Crystals of four elements: shear modulus and net spin moment per atom

Collected here are 7 crystals of four elements together with their shear modulus and net spin moment per atom, as calculated in the unnamed plane-wave code with PBEsol.

```
crystal,shear modulus (GPa),net moment per atom (μB)
VTl2CS (P-6m2),25.44,0.2
MgZnCuO3 (P3m1),34.19,0.1
MnNiC2O6 (R-3),56.79,0.3
Mn3Fe6Si2Ge (Immm),76.43,0.8
YMn2GeC (Cmcm),81.20,0.5
FeCoRuGe (P3m1),84.15,1.2
HfCrCN (P4/mmm),167.92,0.5
```

The net spin moment per atom and the shear modulus largely go together: a larger net spin moment per atom usually comes with a higher shear modulus. Not every pair fits, however. Compared with HfCrCN, Mn3Fe6Si2Ge has the larger net spin moment per atom, 0.8 μB against 0.5 μB, and still its shear modulus of 76.43 GPa is lower than the 167.92 GPa of HfCrCN. At 167.92 GPa, the shear modulus of HfCrCN is the highest in the table. At the other end stands VTl2CS, whose shear modulus of 25.44 GPa is the lowest.